Using VASP and r2SCAN, we calculated the formation energy, band gap, volume per atom and density of 17 crystals that contain lithium, and the table that follows lists them for each crystal.

```
crystal	formation energy (eV/atom)	band gap (eV)	volume per atom (Å³)	density (g/cm³)
Li7VO6 (R3)	-2.25	2.15	8.491	2.7
Li4TaNb3O12 (R3)	-2.89	3.97	10.543	5.4
LiTaO3 (R3c)	-2.97	4.29	10.555	7.4
Ca2LiReO6 (Fm-3m)	-2.46	1.86	11.314	5.4
LiTi2AlO6 (Pmm2)	-2.95	3.40	12.828	2.9
Ba2LiReO6 (Fm-3m)	-2.58	2.16	13.400	7.0
Li2SnPbO4 (P-6m2)	-1.58	0.00	14.403	5.8
LiCu4S4 (P-3m1)	-0.50	0.00	15.842	4.5
LiLaCu2P2 (P-3m1)	-0.93	0.00	16.173	5.7
Li2Ge5 (P4/mbm)	-0.02	0.00	16.516	5.4
Li2AgSn (Heusler)	-0.28	0.00	17.074	5.8
LiAl2 (fluorite)	0.23	0.00	17.554	1.9
LiAlGe (half-Heusler)	-0.37	0.28	17.649	3.3
Li6SbAs (Amm2)	-0.77	0.92	17.931	2.8
Li7TaAs4 (C2/c)	-0.84	1.89	18.545	3.9
Li2Cd5 (P4/mbm)	-0.14	0.00	20.660	6.6
Li3ScCl4F2 (I4/mmm)	-2.58	4.62	25.025	1.6
```

- A mean band gap of 3.38 eV is found for the 3 crystals that contain tantalum, against 1.10 eV for all the others.
- If you plot the band gap against the formation energy, most points follow a falling trend, so a higher formation energy usually means a smaller band gap.
- Contrary to this tendency, LiAlGe has a higher formation energy than Li2SnPbO4 (-0.37 eV/atom against -1.58 eV/atom), while its band gap is larger (0.28 eV against 0.00 eV).
- Another counterexample is found in Li3ScCl4F2 and LiTi2AlO6, since Li3ScCl4F2 has the higher formation energy of the two (-2.58 eV/atom, compared with -2.95 eV/atom for LiTi2AlO6) and yet its band gap, 4.62 eV, is larger than the 3.40 eV of LiTi2AlO6.